## Calculated volume per atom and elastic constant C11 for crystals of two elements

The table below lists the volume per atom and elastic constant C11 of 13 crystals of two elements, all calculated with PBEsol in the unnamed code.

| crystal | volume per atom (Å³) | C11 (GPa) |
|---|---|---|
| InCd (Fd-3m) | 23.83 | 40.78 |
| Li3Bi (Fm-3m) | 18.39 | 41.44 |
| InAs (zinc blende) | 28.20 | 77.94 |
| PdTe2 (CdI2 type) | 23.91 | 125.49 |
| Au2Pb (I4_1/amd) | 20.97 | 138.22 |
| LiAg2 (CdI2 type) | 15.97 | 143.48 |
| LiAu5 (F-43m) | 18.42 | 146.70 |
| In3Ir2 (P-3m1) | 19.17 | 219.03 |
| TaAl3 (I4/mmm) | 15.58 | 259.90 |
| Ag5Pt3 (R-3m) | 15.84 | 280.13 |
| FeCo3 (Cu3Au type) | 10.60 | 293.89 |
| TiP (rock salt) | 14.98 | 361.89 |
| WSi2 (I4/mmm) | 13.36 | 444.13 |

Among these crystals, InAs has the largest volume per atom, 28.20 Å³, and FeCo3 the smallest volume per atom, 10.60 Å³. In most cases, a higher elastic constant C11 goes together with a smaller volume per atom. An exception is Au2Pb: its elastic constant C11 (138.22 GPa) is higher than that of Li3Bi (41.44 GPa), yet its volume per atom, 20.97 Å³, is larger than that of Li3Bi (18.39 Å³).